Defect formation energy and density of states near the Fermi level of selected carbon vacancies

Below are 8 carbon vacancies with their defect formation energy and density of states near the Fermi level. The values come from PBEsol calculations in VASP.

<table>
<tr><th>crystal</th><th>crystal structure</th><th>defect</th><th>defect formation energy (eV)</th><th>DOS within 0.4 eV of the Fermi level (states/eV per atom)</th></tr>
<tr><td>Ga3InC3</td><td>P-6m2</td><td>C vacancy (5-fold site), cell of 27 atoms</td><td>−0.1</td><td>0.24</td></tr>
<tr><td>TaNb2CN2</td><td>Immm</td><td>C vacancy, cell of 29 atoms</td><td>0.5</td><td>0.41</td></tr>
<tr><td>Ta4C3</td><td>R3m</td><td>C vacancy (site 3 of 3), cell of 27 atoms</td><td>0.8</td><td>0.33</td></tr>
<tr><td>HfTi2CN2</td><td>Cm</td><td>C vacancy, −1.5% biaxial strain in the (11-20) plane, cell of 23 atoms</td><td>1.3</td><td>0.35</td></tr>
<tr><td>Si2GeSnC2</td><td>P3m1</td><td>C vacancy (next to 4 Si), cell of 23 atoms</td><td>−0.7</td><td>0.22</td></tr>
<tr><td>TiNbC2</td><td>P4/mmm</td><td>C vacancy (next to 4 Nb and 2 Ti), cell of 31 atoms</td><td>0.4</td><td>0.29</td></tr>
<tr><td>WSiC2</td><td>P3m1</td><td>C vacancy (next to 1 Si and 3 W), cell of 31 atoms</td><td>0.7</td><td>0.33</td></tr>
<tr><td>Ti4CN3</td><td>P-3m1</td><td>C vacancy, cell of 31 atoms</td><td>1.8</td><td>0.35</td></tr>
</table>

On the whole, the defect formation energy is higher where the density of states near the Fermi level is higher. The tendency does not hold for the C vacancy in TaNb2CN2 and the C vacancy in Ta4C3. Although the C vacancy in TaNb2CN2 has the higher density of states near the Fermi level of the two (0.41 states/eV per atom, 0.33 states/eV per atom), its defect formation energy of 0.5 eV is lower than the 0.8 eV of the C vacancy in Ta4C3. Splitting the table, the 3 crystals that contain nitrogen average 0.37 states/eV per atom in density of states near the Fermi level, while the others average 0.28 states/eV per atom. At 0.41 states/eV per atom, the density of states near the Fermi level of the C vacancy in TaNb2CN2 is the highest in the table. That of the C vacancy in Si2GeSnC2, 0.22 states/eV per atom, is the lowest. Defect energies here are for neutral defects, with atoms exchanged with the pure elements.